Table: elastic constant C33, effective hole mass and elastic constant C13 of crystals of three elements

The table below lists the elastic constant C33, effective hole mass and elastic constant C13 of 18 crystals of three elements, calculated with PBEsol in VASP 6.6.1.

| crystal | structure | C33 (GPa) | hole mass (mₑ) | C13 (GPa) |
|---|---|---|---|---|
| RbKH2 | P4/mmm | 54.0 | 0.44 | -2.8 |
| RbKS | P4/nmm | 36.6 | 1.73 | 14.2 |
| Ba2SbCl | R-3m | 21.5 | 0.56 | 17.3 |
| GeSnSe4 | I-4 | 32.7 | 0.34 | 19.0 |
| Zn2CdTe3 | P6_3mc | 92.8 | 0.21 | 28.0 |
| Zn3HgTe4 | P3m1 | 93.7 | 0.13 | 28.4 |
| LiHF2 | R-3m | 212.1 | 4.01 | 31.2 |
| Ba3SeS2 | P-3m1 | 67.3 | 0.54 | 32.9 |
| Al2InAs3 | P3m1 | 128.1 | 0.16 | 36.0 |
| Ga2AsP | R3m | 159.1 | 0.14 | 36.0 |
| Ga3AsP2 | P3m1 | 164.5 | 0.16 | 37.3 |
| Zn4SeS3 | P3m1 | 140.1 | 0.37 | 45.5 |
| YAlP2 | P3m1 | 105.3 | 1.19 | 52.5 |
| B6PN5 | R3 | 811.7 | 1.21 | 67.4 |
| B2SbAs | P-4m2 | 230.6 | 0.22 | 67.4 |
| GaB2P3 | I-4m2 | 262.1 | 0.25 | 76.0 |
| SbAsO4 | I4_1/a | 185.2 | 1.01 | 97.5 |
| LuAl3O6 | R3 | 313.5 | 2.38 | 102.8 |

For this set of crystals, the elastic constant C33 neither rises nor falls consistently with the effective hole mass. The effective hole mass ranges from 0.13 mₑ for Zn3HgTe4 to 4.01 mₑ for LiHF2.